### Crystals of two elements: bulk modulus and band gap

The table lists 9 crystals of two elements with their bulk modulus and band gap. All values were calculated with LDA in the unnamed plane-wave code. LDA usually gives band gaps that are smaller than those measured.

```
crystal  structure  bulk modulus (GPa)  band gap (eV)
BaF2      P6_3/mmc                  72            5.9
HfO2      fluorite                 283            3.7
CaO       P6_3/mmc                 103            3.2
TeO2          Pbca                  50            2.0
LaN         P4/nmm                  66            1.2
Zr2Ir       I4/mcm                 148            0.0
Fe3Ge        Pm-3m                 207            0.0
Pt3Ga        Pm-3m                 266            0.0
GaAs         I-4m2                  83            0.0
```

Do not look for a pattern between band gap and bulk modulus here. The table shows none.